Crystals of space group I4_1/amd and their band gaps

For 7 crystals of space group I4_1/amd I have computed the band gaps with LAK, using VASP. The results are collected in the table below. The crystal structures used here had previously been relaxed with PBE. I have included the mean atomic mass for reference. It is taken from the formula, not computed.

| crystal | band gap (eV) | mean atomic mass (u) |
|---|---|---|
| YAlN2 | 1.841 | 36.0 |
| SnO2 | 2.079 | 50.2 |
| YGaN2 | 2.311 | 46.7 |
| NiCu | 0.000 | 61.1 |
| NiPt | 0.000 | 126.9 |
| Mo2P | 0.000 | 74.3 |
| YInN2 | 1.817 | 57.9 |

The series YAlN2 1.841 eV, YGaN2 2.311 eV, YInN2 1.817 eV, in which only one element changes down a group, shows no consistent rise or fall in the band gap. Looking down the table, I see that the crystals with a higher mean atomic mass mostly show a smaller band gap. A counterexample: SnO2 (mean atomic mass 50.2 u, band gap 2.079 eV) and YAlN2 (mean atomic mass 36.0 u, band gap 1.841 eV). The mean atomic mass of SnO2 is higher, yet its band gap is larger.